## Computed ionisation energy and mean nearest-neighbour distance for a set of films with (001) faces

Listed below are the ionisation energy and mean nearest-neighbour distance of 15 films with (001) faces, as calculated using PBE and the GPAW 26.7.0 code.

| crystal | crystal structure | film | ionisation energy (eV) | mean nearest-neighbour distance (Å) |
|---|---|---|---|---|
| MgO(001) | rock salt | 12.7 Å | 5.2 | 2.1201 |
| YNbO4(001) | P2/c | 8.0 Å | 7.2 | 1.9377 |
| AgCl(001) | rock salt | 16.9 Å | 5.5 | 2.7876 |
| ScTaO4(001) | P2/c | 10.3 Å | 6.7 | 1.9421 |
| TiO2(001) | I4_1/amd | 12.1 Å | 6.2 | 1.9485 |
| BaAg2SnS4(001) | I222 | 8.3 Å | 5.3 | 2.5355 |
| ZrO2(001) | I4_1/amd | 16.2 Å | 5.9 | 2.0779 |
| HfSnO4(001) | P2/c | 10.6 Å | 5.9 | 2.0654 |
| CaMgZnO3(001) | – | 9 Å, Ca at the surface | 2.9 | 2.1259 |
| CaSe(001) | rock salt | 8.9 Å | 4.8 | 2.9405 |
| SiO2(001) | rutile | 6.7 Å | 6.9 | 1.7261 |
| GeO2(001) | rutile | 4.4 Å | 6.9 | 1.8120 |
| CdSbS2Cl(001) | Pnma | 6.4 Å | 5.6 | 2.4901 |
| SrI2(001) | Pnma | 12.8 Å | 6.8 | 3.2338 |
| NaVO3(001) | C2/c | 11.2 Å | 6.9 | 1.8217 |

The ionisation energy is highest for YNbO4(001) (7.2 eV) and lowest for CaMgZnO3(001) (2.9 eV). For most of the crystals, a higher ionisation energy goes together with a smaller mean nearest-neighbour distance. One departure from the trend involves SrI2(001) and MgO(001): SrI2(001) has the higher ionisation energy of the two (6.8 eV versus 5.2 eV) but the larger mean nearest-neighbour distance (3.2338 Å versus 2.1201 Å). Comparable values of the ionisation energy (6.9 eV for GeO2(001), 6.8 eV for SrI2(001)) are accompanied by distinctly different values of the mean nearest-neighbour distance (1.8120 Å and 3.2338 Å).